The following table covers 10 crystals that contain sulfur. It shows their calculated density, volume per atom, band gap and formation energy, obtained with RPBE in SIESTA 5.4.2.

\begin{tabular}{lrrrrr}
\hline
crystal & structure & density (g/cm³) & volume per atom (Å³) & band gap (eV) & formation energy (eV/atom) \\
\hline
Sn2SN2 & P6\_3/mmc & 6.09 & 16.2 & 0.000 & 0.282 \\
YGeSbS4 & I-4m2 & 3.96 & 24.7 & 0.000 & -0.775 \\
MgIn2S4 & spinel & 3.76 & 24.1 & 1.654 & -0.811 \\
MgAlInS4 & Imma & 3.19 & 21.9 & 1.729 & -0.969 \\
Al5AgS8 & F-43m & 3.05 & 19.4 & 1.140 & -0.999 \\
Mg2Al3InS8 & R-3m & 2.85 & 20.8 & 1.846 & -1.064 \\
MgAl2S4 & spinel & 2.48 & 19.8 & 2.611 & -1.167 \\
Cs2BaTiS4 & P-3m1 & 3.80 & 31.6 & 0.000 & -1.344 \\
Cs2BaHfS4 & P-3m1 & 4.53 & 32.5 & 0.000 & -1.448 \\
Cs2BaZrS4 & P-3m1 & 3.92 & 33.0 & 0.000 & -1.483 \\
\hline
\end{tabular}

For most crystals here, the band gap and the density change in opposite directions. A larger band gap usually comes with a lower density. Not every pair fits. Compare MgIn2S4 (band gap 1.654 eV, density 3.76 g/cm³) with Al5AgS8 (band gap 1.140 eV, density 3.05 g/cm³). The band gap is larger for MgIn2S4, and yet the density is higher.